# Results for crystals that contain aluminium: minimum direct gaps

The table lists minimum direct gaps for 8 crystals that contain aluminium, calculated with PBEsol in VASP. The crystal structures were relaxed with PBE beforehand. The column for mean atomic mass is computed from the formula alone. The results do not address whether each crystal can be made. Not all of them have been made, and some exist only on paper.

```
crystal             mean atomic mass (u)  minimum direct gap (eV)
TaNbAl2Fe4 (R-3m)                     69                    0.263
AlGa4As5 (I-4m2)                      68                    0.391
AlGa4In3P8 (Pm)                       56                    0.929
Al2In2CdHgO8 (Pm)                     52                    0.470
AlAs (zinc blende)                    51                    1.675
YScAl2O6 (P-3m1)                      28                    3.990
Al4C3 (R-3m)                          21                    1.928
Al2SiO5 (C2/c)                        20                    5.350
```

Of all entries, Al2SiO5 shows the largest minimum direct gap (5.350 eV) and TaNbAl2Fe4 the smallest (0.263 eV). A larger minimum direct gap mostly goes with a lower mean atomic mass in this table. The tendency does not hold for AlGa4In3P8 compared with Al2In2CdHgO8. With minimum direct gap values of 0.929 eV and 0.470 eV, their mean atomic masses are 56 u and 52 u, so the mean atomic mass of AlGa4In3P8 is higher.